### The band gaps of crystals of space group C2/m

The table below gives the band gaps of 9 crystals of space group C2/m, calculated with MS2 in GPAW. Each structure had first been relaxed with PBEsol. Mean atomic masses are taken from the formulae and do not come from the calculations.

```
crystal     band gap (eV)  mean atomic mass (u)
Li3Al2GaO6           5.61                    20
Si3SnO8              3.90                    28
Al2Ga2GeO8           3.33                    30
LiIn2CuF8            0.00                    38
YSc2Ga3N6            0.00                    39
InCuF4               0.17                    42
CoGe                 0.00                    66
Al4RuOs              0.16                    67
W5Mo2                0.00                   159
```

Of the crystals listed, 3 contain oxygen. Their mean band gap is 4.28 eV, compared with 0.06 eV for the others. Where the band gap is larger, the mean atomic mass is generally lower. One departure from the tendency involves Al4RuOs and LiIn2CuF8. Although Al4RuOs has the larger band gap of the two, at 0.16 eV against 0.00 eV, its mean atomic mass of 67 u is higher than the 38 u of LiIn2CuF8.